Degree of spin polarisation near the Fermi level and net spin moment per atom across crystals that contain cobalt

Here are 8 crystals that contain cobalt. We calculated their degree of spin polarisation near the Fermi level and net spin moment per atom with MS2, using VASP. Don't count the mean atomic mass as a result. It comes from the formula alone.

<table>
<tr><th>crystal</th><th>structure</th><th>degree of spin polarisation (%)</th><th>mean atomic mass (u)</th><th>net moment per atom (μB)</th></tr>
<tr><td>CoNiSiGe</td><td>P4mm</td><td>1.3</td><td>54.59</td><td>0.2</td></tr>
<tr><td>CoRuSiGe</td><td>P4mm</td><td>25.8</td><td>65.18</td><td>0.2</td></tr>
<tr><td>CoCuW6</td><td>Pm-3</td><td>9.4</td><td>153.19</td><td>0.2</td></tr>
<tr><td>CoSi</td><td>CsCl type</td><td>31.6</td><td>43.51</td><td>0.5</td></tr>
<tr><td>TaCo</td><td>WC type</td><td>31.4</td><td>119.94</td><td>0.6</td></tr>
<tr><td>NbCo</td><td>WC type</td><td>32.7</td><td>75.92</td><td>0.6</td></tr>
<tr><td>Co2AgIr</td><td>P4/mmm</td><td>42.0</td><td>104.49</td><td>1.3</td></tr>
<tr><td>Fe5Co3NiPt</td><td>P4mm</td><td>58.5</td><td>70.98</td><td>2.1</td></tr>
</table>

Put the degree of spin polarisation near the Fermi level next to the net spin moment per atom. Mostly, when one goes up, so does the other. The trend isn't perfect. Compare CoSi with TaCo. Degree of spin polarisation near the Fermi level: 31.6 % and 31.4 %. Net spin moment per atom: 0.5 μB and 0.6 μB. So CoSi has the higher degree of spin polarisation near the Fermi level, but its net spin moment per atom is smaller. The degree of spin polarisation near the Fermi level runs from 1.3 % for CoNiSiGe up to 58.5 % for Fe5Co3NiPt.